Using the unnamed code at the r2SCAN level, we calculated the elastic constant C12 and Drude plasma energy of 10 crystals of three elements. The values are listed below.

<table>
<tr><th>crystal</th><th>C12 (GPa)</th><th>Drude plasma energy (eV)</th></tr>
<tr><td>HfWC (P3m1)</td><td>163.90</td><td>1.5</td></tr>
<tr><td>Nb2SiC (P-6m2)</td><td>218.08</td><td>3.1</td></tr>
<tr><td>NbWSi4 (P4/mmm)</td><td>136.98</td><td>3.8</td></tr>
<tr><td>WMoGe (R3m)</td><td>138.40</td><td>3.9</td></tr>
<tr><td>Ti2TaRu3 (P4/mmm)</td><td>145.76</td><td>4.1</td></tr>
<tr><td>TiAl2Cu (P4/mmm)</td><td>80.94</td><td>4.7</td></tr>
<tr><td>TaNb2Ru3 (P4/mmm)</td><td>185.72</td><td>5.3</td></tr>
<tr><td>Cu2AgIr (P4/mmm)</td><td>54.66</td><td>6.3</td></tr>
<tr><td>Zr3CN2 (I4/mmm)</td><td>167.33</td><td>6.5</td></tr>
<tr><td>NbWMo2 (Heusler)</td><td>154.45</td><td>7.6</td></tr>
</table>

Knowing the Drude plasma energy of a crystal in this table tells us little about its elastic constant C12. Nb2SiC has the highest elastic constant C12 in the table, at 218.08 GPa, whereas the lowest elastic constant C12 belongs to Cu2AgIr, at 54.66 GPa. The mean elastic constant C12 is 183.10 GPa among the 3 crystals that contain carbon and 128.13 GPa among the remainder.